Here are 9 point defects in crystals that contain selenium. For each I give the change in volume per atom and distance to the site's neighbours as I calculated them at the PBE+D3(BJ) level with GPAW.

```
crystal	crystal structure	defect	change in volume (%)	mean distance to neighbours (Å)
GaInSe2	P-6m2	25% Ge	1.35	2.526
Ga2In2SeS3	P3m1	Br-doped, cell of 32 atoms	0.96	2.784
Ga4TeSe2S	P3m1	Sn-doped, cell of 32 atoms	0.89	2.758
Mo4Te3Se2S3	P3m1	Bi-doped, cell of 36 atoms	0.07	2.874
GeSeS	P3m1	P-doped, cell of 27 atoms	-0.81	2.449
NbWSe2S2	Pmm2	12.5% Cl	-0.84	2.491
GaIn3Se3S	P3m1	16.7% Sn, −2% biaxial strain in the (0001) plane	-0.85	2.809
TiPtSe4	P-3m1	6.25% As	-0.91	2.569
TaWSe2S2	P3m1	25% As	-1.54	2.789
```

I can't find any clear relation between distance to the site's neighbours and change in volume per atom in this table. I find almost equal distances to the site's neighbours for Br-doped Ga2In2SeS3 and TaWSe2S2 with 25% As, 2.784 Å and 2.789 Å, yet the change in volume per atom is 0.96 % for one and -1.54 % for the other.